# Results for point defects in crystals that contain zinc, maximum shift of a host atom and outward shift of the neighbours

Below are maximum shift of a host atom and outward shift of the neighbours for 13 point defects in crystals that contain zinc. Every value comes from PBE calculations done in VASP 6.6.1.

| crystal | crystal structure | defect | max. shift of a host atom (Å) | mean outward shift of neighbours (Å) |
|---|---|---|---|---|
| Zn2Cd2Te3Se | Pmm2 | Te-on-Se antisite, cell of 32 atoms | 0.14 | 0.13 |
| Zn3Cd3TeS5 | P3m1 | Zn-on-Cd antisite (site 3 of 3), cell of 36 atoms | 0.19 | -0.15 |
| Zn3Se2S | P3m1 | Zn vacancy (next to 1 S and 3 Se), cell of 23 atoms | 0.09 | -0.07 |
| ZrZn2 | cubic Laves | Zn vacancy, cell of 23 atoms | 0.08 | -0.07 |
| MgZnCdO3 | P3m1 | O vacancy (next to 1 Cd and 3 Mg), cell of 23 atoms | 0.35 | -0.03 |
| HgZnTe2 | P3m1 | Te-on-Zn antisite (site 3 of 3), cell of 36 atoms | 0.49 | 0.31 |
| ZnHg4Te5 | R3m | Te vacancy (site 2 of 5), cell of 29 atoms | 2.07 | 0.12 |
| Zn2Al3InO8 | Cm | O vacancy (site 8 of 8), cell of 27 atoms | 0.29 | -0.11 |
| Zn3Cd3Se2S4 | P3m1 | Zn vacancy (next to 1 S and 3 Se), cell of 35 atoms | 0.13 | -0.04 |
| Zn2SiSnO6 | R3 | Sn vacancy, cell of 39 atoms | 2.71 | -0.03 |
| ZnNi | P4/mmm | Ni-on-Zn antisite, +3% biaxial strain in the (001) plane, cell of 32 atoms | 0.06 | -0.02 |
| MgZn2O3 | Cmc2_1 | Zn-on-Mg antisite, cell of 24 atoms | 0.03 | 0.02 |
| KZnP | P6_3/mmc | K vacancy, −1% biaxial strain in the (0001) plane, cell of 23 atoms | 0.07 | 0.00 |

At the top of the range sits the Sn vacancy in Zn2SiSnO6, with a maximum shift of a host atom of 2.71 Å. The Zn-on-Mg antisite in MgZn2O3 is at the bottom with 0.03 Å. Plotted against each other, outward shift of the neighbours and maximum shift of a host atom scatter without a clear trend in this set.